### Work function and density of states near the Fermi level for a set of films with (100) faces

We consider 12 films with (100) faces. Their work function and density of states near the Fermi level, given in the table, are results of r2SCAN calculations carried out in VASP 6.6.1. The crystal structures used here had previously been relaxed with PBEsol.

```
crystal         crystal structure                     film  work function (eV)  DOS within 0.2 eV of the Fermi level (states/eV per atom)
LaPd2Ge2(100)              I4/mmm                    6.5 Å                3.94                                                      0.824
InPd2Sb(100)               Pmn2_1                    3.9 Å                4.41                                                      0.654
Zr5Ga9Cd6(100)                  –  10 Å, Cd at the surface                4.16                                                      0.583
TiIrSi2(100)                    –   8 Å, Ir at the surface                4.76                                                      0.514
Ti4CN(100)                  I-4m2                    8.3 Å                3.47                                                      0.493
Al3Sn(100)                 I4/mmm                    8.5 Å                4.35                                                      0.452
CaSi(100)                    Cmcm                   11.2 Å                3.63                                                      0.423
Li2Sn5(100)                P4/mbm                   15.3 Å                3.77                                                      0.374
TaNbC2(100)                  C2/m                    4.4 Å                3.15                                                      0.315
Ta5MoC6(100)                 C2/m                    9.4 Å                4.19                                                      0.268
Ag3Sn(100)                   Pmmn                    9.5 Å                4.44                                                      0.263
Pt2SiGe(100)                 Pmma                    4.9 Å                4.82                                                      0.163
```

No consistent connection between the work function and the density of states near the Fermi level can be discerned in these data.